Crystals that contain potassium and their calculated volume per atom, effective hole mass, band gap and density

We computed the volume per atom, effective hole mass, band gap and density of 11 crystals that contain potassium with PBE in VASP 6.6.1. The values are listed below. It is common for PBE to give band gaps that are smaller than the measured ones.

| crystal | structure | volume per atom (Å³) | hole mass (mₑ) | band gap (eV) | density (g/cm³) |
|---|---|---|---|---|---|
| KYHf2O6 | Amm2 | 14.017 | 1.652 | 4.0 | 6.88 |
| KYTi2O6 | Amm2 | 12.136 | 1.401 | 2.3 | 4.37 |
| KNaH2Se2 | Pm | 24.232 | 0.782 | 2.3 | 2.54 |
| KYSn2O6 | P4/mmm | 13.495 | 1.682 | 1.2 | 5.68 |
| K2AgSb | Cmcm | 35.317 | 1.322 | 1.2 | 3.62 |
| KInTe2 | I4/mcm | 36.243 | 0.652 | 1.0 | 4.69 |
| K3Nb2SbO9 | P4/mmm | 13.021 | 1.473 | 0.8 | 4.84 |
| KLiSnN2 | P-4m2 | 17.646 | 1.940 | 0.5 | 3.63 |
| K2NaNb3S9 | P3m1 | 23.946 | 0.686 | 0.5 | 3.09 |
| CsKSn2I6 | P4/mmm | 49.636 | 0.051 | 0.5 | 3.92 |
| KNa2Au3Sb2 | R3m | 28.870 | 0.283 | 0.4 | 6.61 |

Looking down the table, one sees that the volume per atom mostly runs opposite to the effective hole mass: crystals with a larger effective hole mass usually have a smaller volume per atom. KLiSnN2 is an exception to this trend: its effective hole mass is larger than that of KYTi2O6 (1.940 mₑ against 1.401 mₑ), yet its volume per atom is larger (17.646 Å³ against 12.136 Å³). The volume per atom is largest for CsKSn2I6 (49.636 Å³) and smallest for KYTi2O6 (12.136 Å³). The mean volume per atom is 13.167 Å³ for the 4 crystals that contain oxygen and 30.841 Å³ for all other entries.